Calculated lattice parameter b and volume per atom of crystals of space group Pbam that contain oxygen

Calculated lattice parameter b and volume per atom are given below for 15 crystals of space group Pbam that contain oxygen. All values were obtained with r2SCAN using VASP 6.6.1.

```
crystal	b (Å)	volume per atom (Å³)
Nb2O5	12.2943	17.139
V2O5	12.1086	13.584
Ta2O5	12.0163	17.287
PbZrO3	11.8285	14.387
Sr2Mn2O5	10.8591	12.695
Ba2PbO4	10.6405	17.906
Sr2PbO4	10.1400	15.771
Cd2PbO4	9.9828	13.534
Cd2SnO4	9.9616	12.776
Ca2HfO4	9.8473	13.111
Ca2PbO4	9.7908	13.908
Ca2SnO4	9.7326	13.123
Zn2SnO4	9.5919	11.607
Ca2GeO4	9.3356	11.884
Mg2SiO4	8.7717	8.757
```

On the whole, the volume per atom tends to be larger where the lattice parameter b is larger. The tendency does not hold for Sr2Mn2O5 and Ca2PbO4. Although Sr2Mn2O5 has a larger lattice parameter b (10.8591 Å, against 9.7908 Å for Ca2PbO4), its volume per atom of 12.695 Å³ is smaller than the 13.908 Å³ of Ca2PbO4.